We calculated the formation energy and mean nearest-neighbour distance for 11 crystals of four elements with rev-vdW-DF2 in VASP 6.6.1, and the results are listed below. The mean atomic mass in the table is not a result of the calculations. It follows directly from the chemical formula.

```
crystal	structure	formation energy (eV/atom)	mean nearest-neighbour distance (Å)	mean atomic mass (u)
BiSbTe2Se	Pm	-0.2233	2.9646	133.0
ZrHfTe2Se2	P2/m	-1.0931	2.7493	113.8
WMo3Te5Se3	Pm	-0.3583	2.6226	112.2
TaMo3Te5Se3	P3m1	-0.3874	2.6604	112.0
LiSn2SbBr8	P4mm	-0.8717	2.7241	83.8
ScGeBi3S7	P3m1	-0.7586	2.6920	80.7
PtGe2Se2S4	P-3m1	-0.2980	2.4683	69.6
Al2TlPC	P4mm	0.0489	2.2442	60.3
AlFeBi2O6	Pmm2	-1.8148	1.9467	59.7
SiGe3P4Br4	C2	-0.0251	2.2675	57.5
Ge2Sn2SeS7	P3m1	-0.3610	2.5312	57.2
```

The mean nearest-neighbour distance runs from 1.9467 Å for AlFeBi2O6 up to 2.9646 Å for BiSbTe2Se. Crystals with a larger mean nearest-neighbour distance mostly have a higher mean atomic mass as well.

The trend is not followed by Ge2Sn2SeS7 and Al2TlPC. The mean nearest-neighbour distance of Ge2Sn2SeS7 is larger (2.5312 Å, against 2.2442 Å for Al2TlPC), while the mean atomic mass of Ge2Sn2SeS7, at 57.2 u, is lower than the 60.3 u of Al2TlPC. TaMo3Te5Se3 and ScGeBi3S7 are close in mean nearest-neighbour distance, 2.6604 Å against 2.6920 Å, yet they differ clearly in mean atomic mass, 112.0 u against 80.7 u.